Computed shear modulus and formation energy, crystals that contain gold

This table holds the shear modulus and formation energy of 6 crystals that contain gold, calculated with AM05 in SIESTA.

| crystal | structure | shear modulus (GPa) | formation energy (eV/atom) |
|---|---|---|---|
| Cd2NiAuPb2 | F222 | 20.56 | 0.068 |
| RbAu3PBr | P3m1 | 10.45 | -0.226 |
| HfAu | CsCl type | 15.36 | -0.442 |
| YAu | CsCl type | 40.67 | -0.840 |
| LuAu | CsCl type | 47.06 | -0.854 |
| Al5AuS8 | F-43m | 35.54 | -0.903 |

I get the highest formation energy for Cd2NiAuPb2, at 0.068 eV/atom, and the lowest formation energy for Al5AuS8, at -0.903 eV/atom. As a rule in this table, a higher formation energy goes together with a lower shear modulus. One pair that does not fit is Cd2NiAuPb2 (formation energy 0.068 eV/atom, shear modulus 20.56 GPa) and RbAu3PBr (formation energy -0.226 eV/atom, shear modulus 10.45 GPa). The formation energy of Cd2NiAuPb2 is higher, and still its shear modulus is higher.